For 9 crystals of space group P-3m1, the shear modulus, maximum zone-centre phonon frequency without LO shift and elastic constant C44 were computed with rVV10 in the unnamed plane-wave code, and the results appear in the table. The column of mean atomic masses derived from the formulas, not from the calculations.

| crystal | shear modulus (GPa) | max. phonon at Γ, no LO shift (cm⁻¹) | mean atomic mass (u) | C44 (GPa) |
|---|---|---|---|---|
| Ga2Fe2O5 | 44 | 618.57 | 36.8 | 41 |
| Zn2Al2Se5 | 20 | 439.87 | 64.4 | 12 |
| Sc2Ge2S5 | 24 | 336.57 | 43.9 | 14 |
| Sc2Ge2Se5 | 23 | 263.76 | 70.0 | 15 |
| CdGe2Cl6 | 10 | 253.98 | 52.3 | 7 |
| Sc2Ge2Te5 | 21 | 227.18 | 97.0 | 17 |
| HgGe2Br6 | 9 | 200.58 | 91.7 | 6 |
| Y2Ge2Te5 | 19 | 181.28 | 106.8 | 16 |
| In2GeBi2Te7 | 14 | 141.27 | 134.5 | 12 |

The elastic constant C44 and the shear modulus tended to go up together in this table. A counterexample came from Sc2Ge2Te5 and Sc2Ge2S5: with 17 GPa the elastic constant C44 of Sc2Ge2Te5 was higher than the 14 GPa of Sc2Ge2S5, but its shear modulus of 21 GPa was lower than 24 GPa.

At one end of the range was Ga2Fe2O5, with a shear modulus of 44 GPa. At the other was HgGe2Br6, with 9 GPa. Along the series Sc2Ge2S5 24 GPa, Sc2Ge2Se5 23 GPa, Sc2Ge2Te5 21 GPa, in which one element moved down a group of the periodic table, the shear modulus fell at every step.